## Calculated values of c-axis Drude plasma energy, basal-plane phonon-limited resistivity at 300 K, mean nearest-neighbour distance and density for crystals of three elements

The following table collects the calculated c-axis Drude plasma energy, basal-plane phonon-limited resistivity at 300 K, mean nearest-neighbour distance and density of 13 crystals of three elements. The calculations were carried out in the unnamed code at the PBEsol level.

```
crystal   structure  c-axis Drude plasma energy (eV)  basal-plane phonon-limited resistivity at 300 K (μΩ cm)  mean nearest-neighbour distance (Å)  density (g/cm³)
BaAlSi        P-6m2                            2.365                                                       56                               2.8299              4.0
TiAl2Pt      P4/mmm                            4.014                                                       26                               2.6837              8.2
PtRhIr2        P4mm                            6.800                                                        6                               2.6811             20.0
CuAgSb2       P-3m1                            6.600                                                       14                               2.6967              8.2
Al3CoNi2      P-3m1                            5.741                                                        9                               2.4512              6.1
TiWGe2         P4mm                            3.171                                                       14                               2.6670             10.3
AlCu2Pt       P-3m1                            4.394                                                        5                               2.5673             10.9
RuSiGe       P4/nmm                            4.022                                                       37                               2.4139              7.4
PtRhRu2      I4/mmm                            8.962                                                        8                               2.6747             15.1
NbVC2          R-3m                            5.056                                                       31                               2.1257              7.0
Zr2CN         P-3m1                            5.584                                                       37                               2.3039              7.0
ScHfN2       P4/mmm                            6.785                                                        9                               2.2341              9.3
TaVC           P3m1                            2.706                                                       27                               2.0770             11.1
```

The basal-plane phonon-limited resistivity at 300 K ranges from 5 μΩ cm for AlCu2Pt to 56 μΩ cm for BaAlSi. A higher basal-plane phonon-limited resistivity at 300 K goes, as a rule, with a lower density. The tendency does not hold for TaVC and Al3CoNi2. With a basal-plane phonon-limited resistivity at 300 K of 27 μΩ cm, TaVC exceeds Al3CoNi2 (9 μΩ cm), but the density of TaVC, 11.1 g/cm³, is higher than that of Al3CoNi2, 6.1 g/cm³. A mean basal-plane phonon-limited resistivity at 300 K of 11 μΩ cm is found for the 4 crystals that contain platinum, and one of 26 μΩ cm for the rest.